We calculated the density, formation energy and net spin moment per atom of 9 crystals that contain tin with PBE+D3(BJ), using the unnamed plane-wave code, and collected the results in the table below. The column for mean atomic mass followed from the composition alone and did not depend on the calculations.

| crystal | structure | mean atomic mass (u) | density (g/cm³) | formation energy (eV/atom) | net moment per atom (μB) |
|---|---|---|---|---|---|
| VSn2Se2S4 | P3m1 | 63.84 | 4.900 | -0.54 | 0.114 |
| VSn3S8 | Pmm2 | 55.30 | 4.488 | -0.38 | 0.071 |
| TiVSnS6 | Cm | 45.54 | 3.989 | -0.91 | 0.082 |
| VSnSe4 | P3m1 | 80.92 | 5.942 | -0.43 | 0.182 |
| VSn4S10 | C2/m | 56.43 | 4.349 | -0.57 | 0.067 |
| TaRe2SnSe3S5 | P3m1 | 89.11 | 7.489 | -0.41 | 0.019 |
| VSnSe4 | P2/m | 80.92 | 6.005 | -0.45 | 0.000 |
| CuSnO2 | Imma | 53.56 | 5.322 | -0.78 | 0.174 |
| VMo2SnS8 | P-6m2 | 51.50 | 4.703 | -0.74 | 0.063 |

The extremes of the formation energy were -0.38 eV/atom for VSn3S8 and -0.91 eV/atom for TiVSnS6. Crystals with a higher formation energy mostly showed a higher mean atomic mass as well.

Against this tendency, the formation energy of VSn3S8 (-0.38 eV/atom) exceeded that of VSnSe4 (P2/m) (-0.45 eV/atom), while the mean atomic mass of VSn3S8, at 55.30 u, was lower than that of VSnSe4 (P2/m), at 80.92 u. A mean formation energy of -0.46 eV/atom was found for the 4 crystals that contain selenium, and one of -0.68 eV/atom for the rest.